# Calculated mean nearest-neighbour distance and minimum direct gap of crystals that contain aluminium

The table below lists the mean nearest-neighbour distance and minimum direct gap of 9 crystals that contain aluminium, all calculated with r2SCAN+rVV10 in the unnamed code.

| crystal | mean nearest-neighbour distance (Å) | minimum direct gap (eV) |
|---|---|---|
| Lu4ScAl2GaO12 (R3) | 1.99 | 4.4 |
| Ga3AlN4 (R-3m) | 2.08 | 2.3 |
| AlN (WC type) | 2.07 | 2.3 |
| AlGa5N6 (R3) | 1.92 | 2.8 |
| HfAl2PbO6 (P4/mmm) | 1.98 | 3.5 |
| AlN (wurtzite) | 1.89 | 4.9 |
| AlGaAsP (Pmm2) | 2.40 | 1.7 |
| LaTa2AlS8 (Cm) | 2.33 | 1.2 |
| Al3B4N7 (Cm) | 1.52 | 3.9 |

Of the crystals in the table, AlGaAsP has the largest mean nearest-neighbour distance, at 2.40 Å, and Al3B4N7 the smallest, at 1.52 Å. There is a general tendency for the mean nearest-neighbour distance to be smaller where the minimum direct gap is larger. The tendency breaks down for Lu4ScAl2GaO12 and AlGa5N6: Lu4ScAl2GaO12 has the larger minimum direct gap of the two (4.4 eV against 2.8 eV), yet its mean nearest-neighbour distance (1.99 Å) is larger than that of AlGa5N6 (1.92 Å).